The following 8 crystals that contain oxygen are shown with minimum optical phonon frequency and formation energy. The calculations used SevenNet-0 and were run in SevenNet.

| crystal | min. optical phonon at Γ (cm⁻¹) | formation energy (eV/atom) |
|---|---|---|
| SrNbRu2O6 (Fm-3m) | -382.2 | -1.12 |
| SrZrRu2O6 (Fm-3m) | -360.8 | -1.44 |
| GeSnO3 (cubic perovskite) | -244.0 | -0.97 |
| NbPb2BiO6 (P4/mmm) | -240.1 | -1.47 |
| ZrRuPb2O6 (R3m) | -105.4 | -1.70 |
| La4GaCuO8 (C2/m) | -89.1 | -2.76 |
| Sr2ZrSnO6 (I4/m) | -84.4 | -2.78 |
| Mg3ZnO4 (Pm-3m) | 165.9 | -2.39 |

Crystals with a higher minimum optical phonon frequency mostly have a lower formation energy. Not every pair fits. For GeSnO3 the minimum optical phonon frequency is -244.0 cm⁻¹, for SrNbRu2O6 it is -382.2 cm⁻¹, so GeSnO3 has the higher minimum optical phonon frequency. Its formation energy, -0.97 eV/atom, is still higher than that of SrNbRu2O6, -1.12 eV/atom. The formation energy ranges from -2.78 eV/atom for Sr2ZrSnO6 to -0.97 eV/atom for GeSnO3. The table lists imaginary frequencies as negative numbers. Where one appears, the structure is not stable in this form.